Using LAMMPS with Tersoff, the volume per atom and density were calculated for 11 crystals that contain germanium. The table below shows what came out. We should keep in mind that the mean atomic mass is not a calculated result. It is simply read off from the formula.

```
crystal,structure,mean atomic mass (u),volume per atom (Å³),density (g/cm³)
Si7Ge,Cmm2,33.7,21.6,2.586
Si7Ge,R3,33.7,18.6,3.007
Si5Ge,Pm,35.5,20.4,2.885
Si13Ge3,Cm,36.4,20.5,2.954
Si3Ge2,Imm2,45.9,21.0,3.627
Si7Ge9,Pm,53.1,21.4,4.116
Si3Ge5,P-43m,55.9,21.6,4.299
SiGe2,Pmn2_1,57.8,21.7,4.419
SiGe3,P-6m2,61.5,21.9,4.654
SiGe7,Cmm2,67.1,22.3,4.998
SiGe11,P3m1,68.9,22.4,5.111
```

There is a tendency in the table: where the mean atomic mass is higher, the density is usually higher as well. It is a tendency, not a strict law, so some crystals may not follow it. Si5Ge does not follow this pattern. Its mean atomic mass of 35.5 u is higher than the 33.7 u of Si7Ge (R3), yet its density, 2.885 g/cm³, is lower than that of Si7Ge (R3) (3.007 g/cm³). Why is Si5Ge the less dense of the two, even though its atoms are heavier? The answer is the room they take up. The volume per atom is 20.4 Å³ for Si5Ge, against 18.6 Å³ for Si7Ge (R3). Density is the mean atomic mass divided by the volume per atom, so the extra room more than makes up for the heavier atoms.